Here are 6 crystals of space group Fmm2 that contain carbon, with their lattice parameter b, volume per atom and formation energy as calculated with PET-MAD-S 1.6 using UPET 0.3.1. Unlike the other columns, the mean atomic mass needs no calculation, since the formula alone fixes it.

```
crystal      b (Å)  volume per atom (Å³)  mean atomic mass (u)  formation energy (eV/atom)
Si3C         8.906                  15.2                 24.07                      0.2402
Mg2Ge2SeC2S  7.402                  17.4                 41.12                     −0.0860
Ta2W2C3N     5.922                  10.8                 97.45                     −0.5262
Ta4C3N       6.046                  11.3                 96.73                     −0.5923
Ta2W2CN3     5.847                  10.6                 97.95                     −0.7410
Ta4CN3       5.919                  10.9                 97.23                     −1.1700
```

Looking at lattice parameter b alone, Si3C leads with 8.906 Å, and Ta2W2CN3 trails with 5.847 Å. As a rule, the mean atomic mass falls as the lattice parameter b rises in this table. Ta2W2C3N and Ta4CN3 go against this tendency. Ta2W2C3N has the larger lattice parameter b (5.922 Å against 5.919 Å), yet its mean atomic mass is higher than that of Ta4CN3: 97.45 u compared with 97.23 u.